## Density and volume per atom in a set of crystals that contain gallium

The table below lists the density and volume per atom of 19 crystals that contain gallium, all calculated with MACE-MPA-0 in MACE 0.3.16.

| crystal | structure | density (g/cm³) | volume per atom (Å³) |
|---|---|---|---|
| NbVGa6 | C2/m | 7.6 | 15.3 |
| ThGa2 | I4_1/amd | 9.2 | 22.4 |
| GaB2Sb3 | P3m1 | 5.8 | 21.6 |
| Ti5Ga4 | P6_3/mcm | 6.0 | 16.1 |
| AlGaIn3As5 | Cm | 5.0 | 27.1 |
| Al2GaN3 | P3m1 | 4.2 | 11.0 |
| Al3Ga2Sb2As3 | R3m | 4.4 | 25.9 |
| Ga2In2AsP3 | Amm2 | 4.6 | 24.4 |
| Sc2Nb2Al3GaSb4 | Cm | 6.3 | 19.9 |
| Al2Ga2PN3 | Cm | 4.1 | 13.5 |
| GaInN2 | Cm | 6.4 | 13.8 |
| Al2Ga2As3P | Cm | 4.1 | 22.8 |
| AlGa2InP4 | Amm2 | 3.8 | 22.3 |
| SrAl2GaAs | P3m1 | 4.0 | 23.9 |
| GaInSe3 | R3c | 5.7 | 24.6 |
| Al2GaInN4 | P-42m | 5.1 | 12.1 |
| Ga2BiAs | R3m | 6.2 | 28.5 |
| Ga3As2P | Cc | 4.8 | 22.6 |
| GaCoAgSb | Pmn2_1 | 8.3 | 17.9 |

For these crystals, the volume per atom does not follow the density in any obvious way. To get the density, we divide the mean atomic mass (in u) by the volume per atom (in Å³) and multiply by 1.6605 to convert to g/cm³. Of all the crystals in the table, Ga2BiAs has the largest volume per atom (28.5 Å³) and Al2GaN3 the smallest (11.0 Å³).

One limitation is that calculations like this say nothing about whether each crystal can be made. Some are so far only on paper.